Volume per atom and Poisson's ratio across crystals that contain bromine

Here are calculated volume per atom and Poisson's ratio for 9 crystals that contain bromine. The calculations were done with optB88-vdW in CP2K 2026.2. The mean atomic mass is not a calculated result. It follows from the formula.

```
crystal   structure  mean atomic mass (u)  volume per atom (Å³)  Poisson's ratio
Rb4IBr3       Pm-3m                  88.6                  43.3            0.286
CsGeI2Br       Pmmm                 107.8                  40.1            0.295
Rb4I3Br       Pm-3m                 100.3                  47.5            0.288
Ge3I4Br2      P-3m1                  98.4                  35.2            0.287
InSnPBr         R3m                  86.1                  28.4            0.313
Ca2AsBr       P-6m2                  58.7                  33.3            0.359
Ge3I5Br        P3m1                 103.6                  36.5            0.291
AuBr       P4_2/ncm                 138.4                  28.1            0.324
Pt2BrN        P-4m2                 121.0                  17.2            0.390
```

The highest Poisson's ratio in the table belongs to Pt2BrN (0.390), the lowest to Rb4IBr3 (0.286). Where the volume per atom is larger, the Poisson's ratio is usually lower.

One exception is CsGeI2Br: its volume per atom is larger than that of Ge3I4Br2 (40.1 Å³ against 35.2 Å³), yet its Poisson's ratio is higher (0.295 against 0.287). For the crystals that contain iodine, 5 in all, the Poisson's ratio averages 0.289. For the remaining ones it averages 0.347.